## Table of maximum gap near the Fermi level and substitution energy for point defects in crystals that contain phosphorus

Listed below are the maximum gap near the Fermi level and substitution energy of 9 point defects in crystals that contain phosphorus. All values were obtained from PBEsol calculations in ABINIT.

```
crystal    crystal structure                      defect  max. gap near the Fermi level (eV)  substitution energy (eV)
AlGa2InP4              P-42m  Ge-doped, cell of 32 atoms                                0.90                       1.6
Ga2AsP                 P-4m2   C-doped, cell of 32 atoms                                0.96                       2.6
AlGaAsP                  R3m  Sn-doped, cell of 28 atoms                                1.06                       1.8
Al4GaP5                  R3m   C-doped, cell of 30 atoms                                1.27                       2.5
Al6As5P                   Cm  Zn-doped, cell of 36 atoms                                1.30                       1.3
AlGa5PN5                  R3  Si-doped, cell of 24 atoms                                1.36                       0.3
AlGa2P3                 P3m1  In-doped, cell of 48 atoms                                1.39                       0.9
AlP              zinc blende  Ga-doped, cell of 32 atoms                                1.45                       0.4
ZnGaPS                   R3m  Se-doped, cell of 28 atoms                                1.73                       0.3
```

With 1.73 eV, the maximum gap near the Fermi level of Se-doped ZnGaPS is the largest in the set. With 0.90 eV, that of Ge-doped AlGa2InP4 is the smallest. With some exceptions, the crystals with a larger maximum gap near the Fermi level are those with a lower substitution energy. Although the maximum gap near the Fermi level of C-doped Al4GaP5 (1.27 eV) is larger than that of Ge-doped AlGa2InP4 (0.90 eV), the substitution energy of C-doped Al4GaP5 (2.5 eV) is higher than that of Ge-doped AlGa2InP4 (1.6 eV). The mean maximum gap near the Fermi level is 1.11 eV over the 3 entries that contain arsenic and 1.35 eV over all other entries. The pure elements serve as the reference for exchanged atoms, and all defects are neutral.